What follows are 8 crystals that contain silicon with their density of states near the Fermi level and volume per atom. Every value comes from our own r2SCAN calculations in the unnamed plane-wave code.

```
crystal,DOS within 0.2 eV of the Fermi level (states/eV per atom),volume per atom (Å³)
Ta3NbSi2 (Fmm2),0.5,16.1
Ti3VSi2Ge2 (Pmmm),0.6,14.8
Rh2SiGe (Pmc2_1),0.3,14.3
ThSi2 (fluorite),0.7,26.4
ZrNbSi2 (Immm),0.4,16.9
ZrTaSiN (R3m),0.2,14.7
ThSi (Pnma),0.6,24.4
Ta2Si3Ge (F222),0.5,16.3
```

The density of states near the Fermi level ranges from 0.2 states/eV per atom for ZrTaSiN up to 0.7 states/eV per atom for ThSi2. There is a rough trend in the table: a higher density of states near the Fermi level mostly comes with a larger volume per atom. An exception to watch for is Ti3VSi2Ge2. Its density of states near the Fermi level of 0.6 states/eV per atom is above the 0.4 states/eV per atom of ZrNbSi2, and still its volume per atom (14.8 Å³) is smaller than that of ZrNbSi2 (16.9 Å³).